This table lists the volume per atom and density of 10 crystals that contain phosphorus, calculated with PBE in VASP 6.6.1. Mean atomic masses are included for reference. They follow from the formula of each crystal.

| crystal | structure | mean atomic mass (u) | volume per atom (Å³) | density (g/cm³) |
|---|---|---|---|---|
| DyGe3P | P4/mmm | 82 | 21.6 | 6.3 |
| LaPSe4 | P4/mmm | 81 | 26.9 | 5.0 |
| LuGaP2 | P4/mmm | 77 | 20.0 | 6.4 |
| InP | wurtzite | 73 | 26.4 | 4.6 |
| YP | zinc blende | 60 | 31.1 | 3.2 |
| GeP4 | Im-3m | 39 | 18.9 | 3.5 |
| GeP4 | Cmmm | 39 | 17.9 | 3.6 |
| Be3PdP3 | Pm-3m | 32 | 15.3 | 3.5 |
| NaP2 | P4_2/nmc | 28 | 19.5 | 2.4 |
| P4C | I-43m | 27 | 14.2 | 3.2 |

Within the table, the volume per atom is largest for YP, at 31.1 Å³, and smallest for P4C, at 14.2 Å³. As a tendency, the volume per atom is larger for crystals whose mean atomic mass is higher. One case that departs from this is DyGe3P, whose mean atomic mass of 82 u exceeds the 60 u of YP, while its volume per atom of 21.6 Å³ is smaller than the 31.1 Å³ of YP. A second departure from the tendency appears in the comparison of GeP4 (Cmmm) with NaP2. Here GeP4 (Cmmm) has the higher mean atomic mass (39 u versus 28 u), whereas its volume per atom, 17.9 Å³, is smaller than the 19.5 Å³ computed for NaP2.

With PBE, calculated volumes are usually a little larger than measured, and the densities correspondingly a little too low.